Band gaps across crystals of space group Cmc2_1, calculated values

For 10 crystals of space group Cmc2_1 I calculated the band gaps with r2SCAN in GPAW. The results are in the table that follows. Before these calculations, all structures had been relaxed with PBE. Mean atomic mass is fixed by the formula, so it is not a result of these calculations. These calculations do not show whether all of these crystals can be made. Some of them exist only on paper.

| crystal | band gap (eV) | mean atomic mass (u) |
|---|---|---|
| Cs2Se3 | 1.00 | 101 |
| Si2As2O | 1.51 | 44 |
| Al2InAs3 | 1.52 | 66 |
| Al2GaP3 | 2.11 | 36 |
| Li4SnS3O | 2.14 | 29 |
| Al3As2P | 2.18 | 44 |
| MgZnCdS3 | 2.42 | 50 |
| Al2InN3 | 2.63 | 35 |
| Li4ZrS3O | 2.98 | 26 |
| Si2N2O | 5.50 | 20 |

The data show an inverse link between band gap and mean atomic mass, although some crystals may not follow it. An example against the trend: MgZnCdS3 has a larger band gap than Al2GaP3, 2.42 eV compared with 2.11 eV, and still a higher mean atomic mass, 50 u compared with 36 u. I find the largest band gap for Si2N2O, 5.50 eV, and the smallest band gap for Cs2Se3, 1.00 eV.